Calculated work function, density of states near the Fermi level, surface energy and mean nearest-neighbour distance of films with (010) faces

For 6 films with (010) faces, the work function, density of states near the Fermi level, surface energy and mean nearest-neighbour distance below were calculated with rev-vdW-DF2 in CP2K 2026.2.

\begin{tabular}{lrrrrrr}
\hline
crystal & crystal structure & film & work function (eV) & DOS within 0.2 eV of the Fermi level (states/eV per atom) & surface energy (J/m²) & mean nearest-neighbour distance (Å) \\
\hline
Hf2TaC3(010) & Immm & 9.1 Å & 3.850 & 0.2 & 2.052 & 2.21 \\
Pt2SiGe(010) & Pmc2\_1 & 6.0 Å & 4.964 & 0.6 & 1.851 & 2.39 \\
HfTiN2(010) & Pmmn & 8.8 Å & 2.618 & 0.4 & 1.837 & 2.11 \\
WMo(010) & Cmmm & 11.1 Å & 4.832 & 0.8 & 3.349 & 2.68 \\
PdSn(010) & Pnma & 7.9 Å & 4.457 & 0.5 & 1.138 & 2.71 \\
ZrTi2N3(010) & Immm & 8.8 Å & 2.913 & 0.5 & 1.658 & 2.09 \\
\hline
\end{tabular}

Where the mean nearest-neighbour distance is larger, the work function tends to be larger as well. The tendency does not hold for PdSn(010) against Pt2SiGe(010). With a mean nearest-neighbour distance of 2.71 Å against 2.39 Å, PdSn(010) still has a work function of 4.457 eV, which is smaller than the 4.964 eV of Pt2SiGe(010).